The table below covers 11 crystals of space group Cm that contain tellurium. Its columns give the densities of states near the Fermi level. None of these values was measured. They come from rev-vdW-DF2 calculations in Quantum ESPRESSO 7.5. Unlike the other columns, the mean atomic mass depends only on the formula.

<table>
<tr><th>crystal</th><th>mean atomic mass (u)</th><th>DOS within 0.2 eV of the Fermi level (states/eV per atom)</th></tr>
<tr><td>ReWTe4</td><td>147</td><td>0.371</td></tr>
<tr><td>NbWTe4</td><td>131</td><td>0.541</td></tr>
<tr><td>TiMoSnTe6</td><td>114</td><td>0.512</td></tr>
<tr><td>Hf2MoTe3S3</td><td>104</td><td>0.600</td></tr>
<tr><td>GeTe3S</td><td>97</td><td>0.285</td></tr>
<tr><td>GaSbTeSe2</td><td>95</td><td>0.188</td></tr>
<tr><td>Te3SeC</td><td>95</td><td>0.278</td></tr>
<tr><td>SiTe3O</td><td>85</td><td>0.320</td></tr>
<tr><td>Te3CS</td><td>85</td><td>0.257</td></tr>
<tr><td>Te3CO</td><td>82</td><td>0.316</td></tr>
<tr><td>Mg2Ge2Te3Se3</td><td>81</td><td>0.160</td></tr>
</table>

Crystals with a higher mean atomic mass tend to have a higher density of states near the Fermi level as well. The tendency does not always hold. For GaSbTeSe2 the mean atomic mass is 95 u, for Te3CO it is 82 u. The density of states near the Fermi level of GaSbTeSe2 is 0.188 states/eV per atom, which is lower than the 0.316 states/eV per atom of Te3CO. Compare ReWTe4 with Hf2MoTe3S3 as well. For ReWTe4, the mean atomic mass is higher: 147 u against 104 u. The density of states near the Fermi level of ReWTe4 is lower all the same, with 0.371 states/eV per atom against 0.600 states/eV per atom. The highest density of states near the Fermi level belongs to Hf2MoTe3S3 (0.600 states/eV per atom). The lowest density of states near the Fermi level belongs to Mg2Ge2Te3Se3 (0.160 states/eV per atom).